## The band gaps of crystals of space group Pm that contain selenium

We computed the band gaps of 11 crystals of space group Pm that contain selenium at the PBE level in GPAW, and the table gathers the values. Structural relaxation was carried out separately, with rev-vdW-DF2, ahead of these calculations. The mean atomic mass listed alongside is simply derived from each formula.

| crystal | band gap (eV) | mean atomic mass (u) |
|---|---|---|
| W4Te7Se | 0.79 | 142.29 |
| Pb8TeSe5S2 | 0.31 | 140.26 |
| ZrWMo2Te6Se2 | 0.00 | 115.88 |
| Sn2Pb2Se3S | 0.44 | 115.10 |
| Mo4Te6SeS | 0.43 | 105.04 |
| Zr2Pb2Se5S | 0.00 | 102.38 |
| Sn8Te2Se3S3 | 0.35 | 96.12 |
| ZrPbSeS2 | 0.00 | 88.30 |
| Ge4Te2SeS | 0.29 | 82.09 |
| Ge6Sn2Se5S3 | 0.76 | 72.76 |
| Ge8TeSe4S3 | 0.70 | 70.04 |

In this table, the band gap shows no clear dependence on the mean atomic mass. ZrWMo2Te6Se2 (115.88 u) and Sn2Pb2Se3S (115.10 u) match closely in mean atomic mass. Their band gap, however, is 0.00 eV and 0.44 eV, respectively. As is common with PBE, the calculated band gaps tend to be smaller than those found in measurements.